Maximum atomic spin moment, mean nearest-neighbour distance and density of states near the Fermi level of films that contain copper

Unnamed-code calculations at the PBEsol level gave the maximum atomic spin moment, mean nearest-neighbour distance and density of states near the Fermi level of 12 films that contain copper shown in the table.

\begin{tabular}{lrrrrr}
\hline
crystal & crystal structure & film & max. spin moment of an atom (μB) & mean nearest-neighbour distance (Å) & DOS within 0.2 eV of the Fermi level (states/eV per atom) \\
\hline
CoCuPt2(110) & Pmmm & 4.3 Å & 2.1 & 2.5331 & 1.134 \\
CoNiCu(100) & I4mm & 4.9 Å & 1.9 & 2.3507 & 1.303 \\
CoCu2(110) & C2/m & 7.1 Å & 1.8 & 2.3750 & 0.945 \\
Co2CuAg(010) & Cm & 7.7 Å & 1.8 & 2.3834 & 0.993 \\
Co2Cu(001) & P2/m & 6.1 Å & 1.8 & 2.3998 & 1.007 \\
CoCuAg2(010) & C2/m & 4.0 Å & 1.7 & 2.5048 & 0.881 \\
AlCo3Cu5(100) & – & 8 Å, Co at the surface & 1.7 & 2.4237 & 1.129 \\
CoCu3(001) & C2/c & 7.0 Å & 1.7 & 2.4043 & 0.885 \\
NiCu2Pt(010) & Cm & 5.3 Å & 0.7 & 2.4483 & 1.053 \\
Ni6CuPt(111) & – & 8 Å, Pt at the surface & 0.6 & 2.4534 & 1.574 \\
Ni3Cu(111) & Cu3Au type & 4.0 Å & 0.6 & 2.3963 & 1.435 \\
Nb2Cu3O8(001) & P-1 & 17.3 Å & 0.6 & 1.8861 & 0.205 \\
\hline
\end{tabular}

With 2.5331 Å, CoCuPt2(110) has the largest mean nearest-neighbour distance in the table, while Nb2Cu3O8(001) has the smallest, 1.8861 Å. The values show no clear connection between mean nearest-neighbour distance and density of states near the Fermi level. For CoCu3(001) and Ni3Cu(111), the mean nearest-neighbour distance is nearly the same (2.4043 Å, 2.3963 Å), whereas the density of states near the Fermi level is 0.885 states/eV per atom for CoCu3(001) and 1.435 states/eV per atom for Ni3Cu(111).